We calculated the minimum direct gaps of 9 crystals of three elements with PBEsol. The runs were done in Quantum ESPRESSO. The table shows the results. Relaxation of the structures was done earlier, with LDA. The mean atomic mass is not a calculated result. It follows from the formula.

```
crystal   structure  mean atomic mass (u)  minimum direct gap (eV)
InTlSe2      I4/mcm                 119.3                    0.231
W3MoO12        Cmmm                  52.5                    0.298
AlIn2Sb3       P3m1                 103.7                    0.363
Sc6InN7        Immm                  34.5                    0.396
K5TeCl3       P-62m                  47.7                    0.622
Ga4InN5         R3m                  46.4                    0.724
BaTiO3         Amm2                  46.6                    2.284
Mg2CdO3       P-3m1                  34.8                    2.345
LiNbO3         R-3c                  29.6                    2.716
```

The minimum direct gap is largest for LiNbO3 (2.716 eV) and smallest for InTlSe2 (0.231 eV). Crystals with a larger minimum direct gap mostly have a lower mean atomic mass. BaTiO3 is an exception. Its minimum direct gap is larger than that of Sc6InN7 (2.284 eV against 0.396 eV). But its mean atomic mass is higher: 46.6 u against 34.5 u. The mean minimum direct gap is 1.911 eV for the crystals that contain oxygen. There are 4 of them. The mean for all other crystals is 0.467 eV.